**Computed density, volume per atom and formation energy across crystals of two elements**

For 10 crystals of two elements, the density, volume per atom and formation energy were calculated with PBE+D3(BJ) using VASP 6.6.1, and the table gives the results. No calculation enters the mean atomic mass, which the formula alone fixes.

| crystal | density (g/cm³) | volume per atom (Å³) | mean atomic mass (u) | formation energy (eV/atom) |
|---|---|---|---|---|
| Ge3N4 (Fd-3m) | 6.35 | 10.232 | 39 | -0.060 |
| AgF2 (Pbca) | 5.64 | 14.311 | 49 | -1.108 |
| AgP2 (P2_1/c) | 5.16 | 18.219 | 57 | -0.024 |
| AsP (Cmc2_1) | 4.47 | 19.677 | 53 | 0.070 |
| ZrS2 (P6_3/mmc) | 3.98 | 21.602 | 52 | -1.474 |
| SeS5 (C2) | 2.77 | 23.873 | 40 | -0.061 |
| In3Au (P6_3/mmc) | 9.35 | 24.047 | 135 | -0.007 |
| Se5S (C2) | 4.88 | 24.209 | 71 | 0.000 |
| GaTe (R3m) | 5.50 | 29.814 | 99 | -0.305 |
| NaI (rock salt) | 3.89 | 31.996 | 75 | -1.533 |

Of all entries, NaI reaches the largest volume per atom (31.996 Å³) and Ge3N4 the smallest (10.232 Å³). In most pairs, the crystal with the higher mean atomic mass also has the larger volume per atom. Compare AgP2 with SeS5: the mean atomic mass is 57 u against 40 u, while the volume per atom is 18.219 Å³ against 23.873 Å³, so AgP2 has the smaller volume per atom despite the higher mean atomic mass.